Table of films with (110) faces with minimum direct gap and ionisation energy

We calculated the minimum direct gap and ionisation energy of 9 films with (110) faces. The method was LDA. The calculations ran in GPAW 26.7.0. The crystal structures were relaxed beforehand with PBE.

| crystal | crystal structure | film | minimum direct gap (eV) | ionisation energy (eV) |
|---|---|---|---|---|
| SiO2(110) | rutile | 9.0 Å | 3.46 | 8.06 |
| ZnSe(110) | zinc blende | 6.1 Å | 1.76 | 5.95 |
| ZnGeP2(110) | I-42d | 3.9 Å | 1.29 | 5.91 |
| AlN(110) | zinc blende | 7.8 Å | 2.55 | 5.75 |
| AlAs(110) | – | 12 Å, As at the surface | 1.55 | 5.52 |
| ZnTe(110) | zinc blende | 10.9 Å | 1.44 | 5.42 |
| InAs(110) | zinc blende | 8.8 Å | 0.67 | 5.12 |
| Sn(110) | diamond | 4.7 Å, H-capped | 1.30 | 5.11 |
| Pb5Se3S2(110) | C2/m | 12.3 Å | 0.83 | 4.84 |

Crystals with a higher ionisation energy mostly have a larger minimum direct gap as well. The tendency does not hold for ZnGeP2(110) and AlAs(110). The ionisation energy of ZnGeP2(110) is 5.91 eV, that of AlAs(110) is 5.52 eV. The minimum direct gap of ZnGeP2(110) is 1.29 eV, that of AlAs(110) is 1.55 eV, so it is smaller for ZnGeP2(110). The highest ionisation energy in the table belongs to SiO2(110), at 8.06 eV. The lowest belongs to Pb5Se3S2(110), at 4.84 eV.